# Net spin moment per atom, lattice parameter c and volume per atom of crystals of space group P6_3/m that contain carbon, calculated values

The table lists the net spin moment per atom, lattice parameter c and volume per atom of 7 crystals of space group P6_3/m that contain carbon, calculated with PBE+U in VASP. The mean atomic mass is not a calculated result but follows directly from the chemical formula.

```
crystal    net moment per atom (μB)  mean atomic mass (u)  c (Å)  volume per atom (Å³)
Eu3MnFeC6                       1.6                  58.1  5.262                  14.1
Eu3MnCoC6                       1.7                  58.3  5.272                  14.1
Gd3Mn2C6                        1.7                  59.4  5.051                  13.2
Eu3Fe2C6                        1.7                  58.1  5.272                  13.9
Gd3MnFeC6                       1.8                  59.5  5.031                  13.1
Eu3FeC3                         3.0                  78.3  5.266                  19.8
Eu3CrC3                         3.0                  77.7  5.332                  20.4
```

As a rule, though not without exception, the crystals with a larger volume per atom also show a larger lattice parameter c. The tendency does not hold for Eu3MnFeC6 compared with Eu3Fe2C6. Although the volume per atom of Eu3MnFeC6 is larger, 14.1 Å³ as opposed to 13.9 Å³, its lattice parameter c of 5.262 Å is smaller than the 5.272 Å of Eu3Fe2C6. A mean lattice parameter c of 5.154 Å is found for the 4 entries that contain manganese, as against 5.290 Å for the others. Among the crystals listed, Eu3CrC3 has the largest lattice parameter c (5.332 Å) and Gd3MnFeC6 the smallest (5.031 Å).